### Crystals that contain lutetium: minimum direct gaps

Calculated values of minimum direct gaps for 15 crystals that contain lutetium follow. Method: HSE06@PBE. Program: GPAW 26.7.0. Structures: relaxed with PBEsol before these calculations. The mean atomic mass requires no calculation beyond the formula.

```
crystal     structure  minimum direct gap (eV)  mean atomic mass (u)
LiLu4AlSe8      F-43m                      1.5                    98
Lu2H2C          I-4m2                      2.2                    73
RbLuTe2          R-3m                      2.9                   129
Na3CaLuSe4      P-43m                      3.6                    67
Lu3AlO6            Pm                      3.8                    65
LaLu2YO6       P4/mmm                      4.0                    67
LuNbO4           Cmmm                      4.4                    55
LuGa2InO6          R3                      4.4                    53
LuTaO4          P-4m2                      5.1                    70
LuGaO3             R3                      5.2                    59
LuAsO4       I4_1/amd                      5.7                    52
CsLuHf2O6        Pmm2                      5.9                    76
La2LuYO6         P3m1                      6.1                    64
Lu2Si2O7         C2/m                      6.7                    47
LaLuSi2O7          C2                      6.7                    44
```

The mean atomic mass of Lu3AlO6 and of La2LuYO6 is almost equal, 65 u against 64 u. The minimum direct gap is not: 3.8 eV against 6.1 eV. Where the mean atomic mass is higher, the minimum direct gap is usually smaller. CsLuHf2O6 has a higher mean atomic mass than Lu3AlO6 (76 u against 65 u). Its minimum direct gap is nevertheless larger: 5.9 eV against 3.8 eV. Mean minimum direct gap: 5.3 eV for the 11 crystals that contain oxygen, 2.5 eV for the rest.